Results for films that contain tellurium: electron affinity and minimum direct gap

Using the unnamed code at the r2SCAN+rVV10 level, we calculated the electron affinity and minimum direct gap of 13 films that contain tellurium. The table summarizes the results.

| crystal | crystal structure | film | electron affinity (eV) | minimum direct gap (eV) |
|---|---|---|---|---|
| MgZn2Te3(11-20) | P3m1 | 4.4 Å | 2.809 | 3.0 |
| MgZnTe2(110) | I-42d | 6.7 Å | 3.431 | 2.5 |
| HgZnTe2(11-20) | R3m | 4.5 Å | 3.506 | 2.0 |
| CdPbTe2(11-20) | R-3m | 9.0 Å | 4.180 | 1.3 |
| Pb5Te3Se2(11-20) | R-3m | 8.9 Å | 3.707 | 1.3 |
| Zn4TeSe2S(100) | I-42m | 14.2 Å | 3.830 | 1.1 |
| ZnInAsTe(11-20) | R3m | 10.7 Å | 4.117 | 1.1 |
| PbTe(110) | rock salt | 18.1 Å | 3.924 | 1.0 |
| Sc2Tl5Bi3Te10(11-20) | – | 11 Å, Sc at the surface | 4.069 | 0.9 |
| ZnTe(11-20) | P6_422 | 11.4 Å | 4.301 | 0.7 |
| SnPb2Te2Se(10-10) | P-3m1 | 15.7 Å | 3.855 | 0.6 |
| Sc2GeTe3Se(010) | Imm2 | 14.5 Å | 4.186 | 0.6 |
| RuTeSe(010) | Pmn2_1 | 18.5 Å | 4.595 | 0.5 |

Crystals with a larger minimum direct gap tend to have a smaller electron affinity. Compared with SnPb2Te2Se(10-10), CdPbTe2(11-20) has a larger minimum direct gap, 1.3 eV against 0.6 eV, and nevertheless a larger electron affinity, 4.180 eV against 3.855 eV. Averaged over the 6 crystals that contain zinc, the minimum direct gap is 1.7 eV. The remaining crystals average 0.9 eV. MgZn2Te3(11-20) has the largest minimum direct gap in the table at 3.0 eV, while RuTeSe(010) has the smallest at 0.5 eV.